### Table of formation energy, density and mean nearest-neighbour distance for crystals of space group P4/mmm

Here we look at 12 crystals of space group P4/mmm. Their formation energy, density and mean nearest-neighbour distance were calculated with MACE-MPA-0 in MACE and are given in the table.

\begin{tabular}{lrrr}
\hline
crystal & formation energy (eV/atom) & density (g/cm³) & mean nearest-neighbour distance (Å) \\
\hline
MnGe3TeSe3 & -0.202 & 5.74 & 2.8376 \\
SnPb3Te3S & -0.374 & 7.24 & 3.1057 \\
AlCuPt6 & -0.391 & 17.57 & 2.7549 \\
Sn2SeS & -0.414 & 5.46 & 2.9795 \\
Al3Rh & -0.492 & 5.02 & 2.6604 \\
YPtSn2 & -0.623 & 9.71 & 3.1362 \\
SrMgSe2 & -1.510 & 4.17 & 2.9916 \\
YTaGe2O6 & -1.974 & 5.76 & 2.1593 \\
HfNbSn2O6 & -2.267 & 7.16 & 2.2204 \\
HfNbPb2O6 & -2.391 & 9.18 & 2.2307 \\
Mg5CdO6 & -2.489 & 4.35 & 2.1063 \\
CsNdTi2O6 & -3.014 & 6.14 & 2.1397 \\
\hline
\end{tabular}

Of the crystals in the table, YPtSn2 has the largest mean nearest-neighbour distance, at 3.1362 Å, and Mg5CdO6 has the smallest mean nearest-neighbour distance, at 2.1063 Å. As a rule of thumb for this table, the formation energy is higher in crystals whose mean nearest-neighbour distance is larger.

Not every pair fits. YPtSn2 has a mean nearest-neighbour distance of 3.1362 Å and MnGe3TeSe3 one of 2.8376 Å, so the mean nearest-neighbour distance of YPtSn2 is larger, but the formation energy of YPtSn2 is lower: -0.623 eV/atom, compared with -0.202 eV/atom for MnGe3TeSe3. We find a further case in SrMgSe2 and AlCuPt6. With 2.9916 Å, the mean nearest-neighbour distance of SrMgSe2 is larger than the 2.7549 Å of AlCuPt6, yet the formation energy of SrMgSe2, -1.510 eV/atom, is lower than that of AlCuPt6, -0.391 eV/atom.